# Band gaps across crystals of three elements, calculated values

For 11 crystals of three elements I calculated the band gaps with r2SCAN in VASP 6.6.1. The results are in the table that follows. Before these calculations, all structures had been relaxed with PBEsol. Mean atomic masses are taken from the formulas, not from the calculations.

| crystal | band gap (eV) | mean atomic mass (u) |
|---|---|---|
| AgAu2Sb (P-6m2) | 0.0 | 155.9 |
| BPS4 (I-4) | 2.6 | 28.3 |
| VInO4 (Cmmm) | 0.9 | 38.3 |
| LaGaO3 (R-3c) | 4.5 | 51.3 |
| NbAg3Se4 (P-43m) | 1.6 | 91.6 |
| KAuCl2 (Amm2) | 0.2 | 76.7 |
| RbMgF3 (P6_3/mmc) | 8.0 | 33.4 |
| HfTiN2 (P2/m) | 0.0 | 63.6 |
| GaInSb2 (P3m1) | 0.0 | 107.0 |
| Al3NO3 (R-3m) | 4.9 | 20.4 |
| MgSnO3 (Cm) | 2.3 | 38.2 |

Mean atomic mass and band gap broadly move in opposite directions. Most crystals with a higher mean atomic mass have a smaller band gap. I find that LaGaO3 and MgSnO3 break the tendency. LaGaO3 has the higher mean atomic mass (51.3 u to 38.2 u), while its band gap, 4.5 eV, is larger than that of MgSnO3, 2.3 eV.